Crystals of space group Pnma: mean nearest-neighbour distance, density and formation energy

The following table covers 16 crystals of space group Pnma. Their mean nearest-neighbour distance, density and formation energy are not measured values but results of LDA calculations that I carried out with SIESTA.

| crystal | mean nearest-neighbour distance (Å) | density (g/cm³) | formation energy (eV/atom) |
|---|---|---|---|
| MoTeSe | 2.62 | 7.63 | -0.376 |
| NbP | 2.47 | 6.56 | -0.977 |
| PtSi | 2.42 | 12.57 | -0.712 |
| PdSi | 2.42 | 7.82 | -0.600 |
| IrSi | 2.40 | 13.21 | -0.727 |
| NiSi | 2.25 | 6.27 | -0.609 |
| CoSi | 2.24 | 6.53 | -0.663 |
| NiReP | 2.23 | 13.13 | -0.351 |
| K2SnO3 | 2.20 | 4.10 | -1.920 |
| SrZrO3 | 2.16 | 5.62 | -3.821 |
| ZnAgF3 | 2.07 | 6.50 | -1.968 |
| NaZnF3 | 2.05 | 4.37 | -2.780 |
| NaMgF3 | 2.02 | 3.23 | -3.677 |
| CdTiO3 | 2.00 | 6.50 | -2.708 |
| MgGeO3 | 1.92 | 5.25 | -2.388 |
| ZnSeO3 | 1.86 | 5.97 | -1.335 |

Crystals with a higher formation energy mostly have a higher density as well. Compared with IrSi, MoTeSe has a higher formation energy, -0.376 eV/atom against -0.727 eV/atom. Its density, however, is lower: 7.63 g/cm³ for MoTeSe and 13.21 g/cm³ for IrSi. The formation energy ranges from -3.821 eV/atom for SrZrO3 to -0.351 eV/atom for NiReP.